# Point defects in crystals that contain germanium: distance to the site's neighbours, maximum gap near the Fermi level and change in volume per atom

This table holds calculated values of the distance to the site's neighbours, maximum gap near the Fermi level and change in volume per atom for 11 point defects in crystals that contain germanium, obtained with rVV10 in the unnamed code.

```json
[
  {"crystal": "ScGe2SbTe5", "crystal structure": "P3m1", "defect": "Bi-doped, cell of 36 atoms", "mean distance to neighbours (Å)": 3.064, "max. gap near the Fermi level (eV)": 0.3, "change in volume (%)": -0.090},
  {"crystal": "GeSe", "crystal structure": "Pnma", "defect": "Rh-doped, cell of 32 atoms", "mean distance to neighbours (Å)": 2.567, "max. gap near the Fermi level (eV)": 0.3, "change in volume (%)": -2.480},
  {"crystal": "GeSb2Te4", "crystal structure": "R3m", "defect": "Lu-doped, cell of 28 atoms", "mean distance to neighbours (Å)": 3.059, "max. gap near the Fermi level (eV)": 0.3, "change in volume (%)": 0.138},
  {"crystal": "Ge2Sb2Te5", "crystal structure": "P-3m1", "defect": "7.14% Pb", "mean distance to neighbours (Å)": 3.242, "max. gap near the Fermi level (eV)": 0.3, "change in volume (%)": -0.622},
  {"crystal": "GeS2", "crystal structure": "P4_2/nmc", "defect": "Br-doped, cell of 24 atoms", "mean distance to neighbours (Å)": 2.587, "max. gap near the Fermi level (eV)": 0.4, "change in volume (%)": 2.864},
  {"crystal": "Ge2SnPbSe4", "crystal structure": "Pm", "defect": "Sb-doped, +2.25% biaxial strain in the (001) plane, cell of 32 atoms", "mean distance to neighbours (Å)": 2.826, "max. gap near the Fermi level (eV)": 0.5, "change in volume (%)": 0.231},
  {"crystal": "GeBi2Te4", "crystal structure": "R-3m", "defect": "7.14% Hg", "mean distance to neighbours (Å)": 3.383, "max. gap near the Fermi level (eV)": 0.6, "change in volume (%)": -0.154},
  {"crystal": "GeS", "crystal structure": "P2_1/m", "defect": "4.17% Pb", "mean distance to neighbours (Å)": 2.848, "max. gap near the Fermi level (eV)": 0.7, "change in volume (%)": 1.353},
  {"crystal": "Ge4TeSeS2", "crystal structure": "Pm", "defect": "25% N", "mean distance to neighbours (Å)": 1.962, "max. gap near the Fermi level (eV)": 0.7, "change in volume (%)": -3.192},
  {"crystal": "Ge2SeS", "crystal structure": "Pm", "defect": "12.5% As", "mean distance to neighbours (Å)": 2.583, "max. gap near the Fermi level (eV)": 0.8, "change in volume (%)": -1.120},
  {"crystal": "GeSnI2Br2", "crystal structure": "P2/m", "defect": "Sb-doped, cell of 24 atoms", "mean distance to neighbours (Å)": 3.082, "max. gap near the Fermi level (eV)": 1.4, "change in volume (%)": 0.369}
]
```

Although Bi-doped ScGe2SbTe5 and Sb-doped GeSnI2Br2 share almost the same distance to the site's neighbours (3.064 Å and 3.082 Å), their maximum gap near the Fermi level is clearly different, 0.3 eV and 1.4 eV. We find no clear connection between the distance to the site's neighbours and the maximum gap near the Fermi level of these crystals. Of the crystals in the table, 3 contain antimony. Their mean maximum gap near the Fermi level is 0.3 eV, that of the others 0.7 eV.